### Crystals of four elements: maximum atomic spin moments

This table covers 10 crystals of four elements. It gives their maximum atomic spin moments, calculated with PBEsol. The program was VASP 6.6.1. The mass column needs no calculation. The formula fixes it.

| crystal | structure | mean atomic mass (u) | max. spin moment of an atom (μB) |
|---|---|---|---|
| Ba2FeHgS4 | P4/mmm | 82 | 2.825 |
| GaFe2AgTe4 | C2 | 100 | 2.840 |
| Sr2NiWO6 | P4/mcc | 51 | 1.090 |
| Sr3Ru2SnO9 | P4/mmm | 49 | 1.341 |
| K2CrAgBr6 | Fm-3m | 72 | 2.921 |
| LiVPO5 | Pnma | 21 | 0.967 |
| TiAl3Co3Mo | R-3m | 50 | 0.369 |
| NaVMnF6 | P4_2nm | 27 | 4.523 |
| HfVSn2O8 | Immm | 50 | 0.945 |
| Ba2VBiO6 | Pm | 63 | 0.444 |

There is no clear link between the mean atomic mass and the maximum atomic spin moment in these data. The mean maximum atomic spin moment is 0.957 μB for the 5 crystals that contain oxygen, and 2.696 μB for the rest.